Below are the maximum atomic spin moment and formation energy of 12 crystals of three elements, each obtained from a PBE calculation in VASP.

| crystal | max. spin moment of an atom (μB) | formation energy (eV/atom) |
|---|---|---|
| GdScF6 (P-3m1) | 6.79 | -3.908 |
| ZrMn4P2 (P4_2/mnm) | 0.00 | -0.741 |
| La5CoPb3 (P6_3/mcm) | 0.00 | -0.498 |
| Nb8V2Ge7 (P-31m) | 0.00 | -0.437 |
| LuAl8Fe4 (I4/mmm) | 1.43 | -0.426 |
| GaFe4S8 (F-43m) | 1.67 | -0.409 |
| Sc2Ga10Co3 (P4/mbm) | 0.00 | -0.377 |
| TaFeSe4 (Cmmm) | 1.38 | -0.351 |
| Fe3Ni8Si5 (Pm-3m) | 2.67 | -0.310 |
| Mn6NiGe4 (R-3m) | 2.38 | -0.019 |
| CoPb3Sb (P4_2/mnm) | 0.00 | 0.092 |
| CoNi2Pd (F-43m) | 2.00 | 0.148 |

No trend links the maximum atomic spin moment to the formation energy among the listed crystals.